Computed minimum direct gaps for crystals that contain aluminium

We calculated the minimum direct gaps of 8 crystals that contain aluminium with LDA, using FLEUR, and the results are given below. All structures had first been relaxed with PBEsol. The mean atomic mass followed directly from the chemical formula.

```
crystal    structure  minimum direct gap (eV)  mean atomic mass (u)
AlIn3N4         P3m1                     0.27                  53.4
ScAlN2         P-3m1                     1.25                  25.0
Sc5AlN6        P-6m2                     1.33                  28.0
YScAlN3         P3m1                     1.38                  33.8
ScAlBi2O6      P-6m2                     1.51                  58.6
GaAlN2          P2/m                     2.30                  31.2
GaAlN2        Pmn2_1                     2.96                  31.2
LaYAl2O6      P4/mmm                     3.46                  37.8
```

Across the table, the minimum direct gap gave no clear indication of the mean atomic mass. LaYAl2O6 had the largest minimum direct gap, 3.46 eV, and AlIn3N4 the smallest, 0.27 eV.